Listed below are the outward shift of the neighbours, defect formation energy and maximum shift of a host atom of 7 point defects in crystals that contain silicon. None of the values is taken from experiment: each was calculated with MACE-MPA-0, with MACE used for the runs.

| crystal | crystal structure | defect | mean outward shift of neighbours (Å) | defect formation energy (eV) | max. shift of a host atom (Å) |
|---|---|---|---|---|---|
| SiO2 | C222_1 | Si vacancy, cell of 35 atoms | -0.06 | 6.839 | 0.73 |
| HfSiO4 | I4_1/amd | Si-on-Hf antisite, cell of 36 atoms | -0.01 | 7.226 | 0.34 |
| SiGe | Pm | Si vacancy (site 2 of 4), cell of 31 atoms | -0.29 | 2.072 | 0.34 |
| Si3SnO8 | Immm | Si vacancy (site 1 of 2), cell of 35 atoms | 0.15 | 12.956 | 0.31 |
| CoNiSi4 | Pmmn | Si-on-Co antisite, cell of 24 atoms | 0.10 | 3.389 | 0.11 |
| SiGe5N8 | Pm | Si-on-Ge antisite (site 2 of 5), cell of 28 atoms | -0.08 | -2.292 | 0.09 |
| SiGe4C | P3m1 | Si-on-Ge antisite (site 3 of 4), cell of 24 atoms | -0.05 | -0.097 | 0.07 |

A tendency can be seen in the table: where the outward shift of the neighbours is larger, the defect formation energy is usually higher too. An exception to this is found in the Si-on-Co antisite in CoNiSi4 and the Si vacancy in SiO2. The outward shift of the neighbours of the Si-on-Co antisite in CoNiSi4 is larger (0.10 Å against -0.06 Å), yet its defect formation energy is lower, at 3.389 eV compared with 6.839 eV. A mean outward shift of the neighbours of -0.14 Å is obtained for the 3 crystals that contain germanium, and one of 0.04 Å for the rest.